Here we look at 12 films with (110) faces that contain molybdenum. For each one, the density of states near the Fermi level, mean nearest-neighbour distance and work function were calculated with PBE, using VASP 6.6.1.

| crystal | crystal structure | film | DOS within 0.2 eV of the Fermi level (states/eV per atom) | mean nearest-neighbour distance (Å) | work function (eV) |
|---|---|---|---|---|---|
| Mo(110) | bcc | 17.9 Å | 0.8 | 2.70 | 4.5 |
| WMo(110) | – | 9 Å, W at the surface | 0.8 | 2.69 | 4.9 |
| W2Mo5(110) | C2/m | 13.0 Å | 0.7 | 2.65 | 4.4 |
| NbMo(110) | – | 9 Å, Mo at the surface | 0.9 | 2.65 | 4.4 |
| WMo6(110) | C2/m | 8.7 Å | 0.9 | 2.61 | 4.3 |
| TaWMo(110) | Fmm2 | 5.3 Å | 1.1 | 2.56 | 4.1 |
| TiCoAuMo(110) | P4mm | 9.0 Å | 1.2 | 2.53 | 4.5 |
| W2MoSi6(110) | C2/m | 8.5 Å | 0.4 | 2.53 | 4.6 |
| FeMo(110) | – | 9 Å, Fe at the surface | 1.0 | 2.51 | 4.3 |
| TiMoSi4(110) | F222 | 8.2 Å | 0.5 | 2.49 | 4.2 |
| Ti3Co2Mo(110) | Fmm2 | 8.6 Å | 1.3 | 2.43 | 4.1 |
| MoN(110) | I4/mmm | 4.0 Å | 0.4 | 1.97 | 3.6 |

The work function and the mean nearest-neighbour distance tend to rise together in this table, although not without exception. Not every pair follows this. The mean nearest-neighbour distance of W2MoSi6(110) (2.53 Å) is smaller than that of W2Mo5(110) (2.65 Å), even though W2MoSi6(110) has a larger work function, 4.6 eV against 4.4 eV. Of the crystals in the table, WMo(110) has the largest work function, at 4.9 eV, and MoN(110) has the smallest, at 3.6 eV.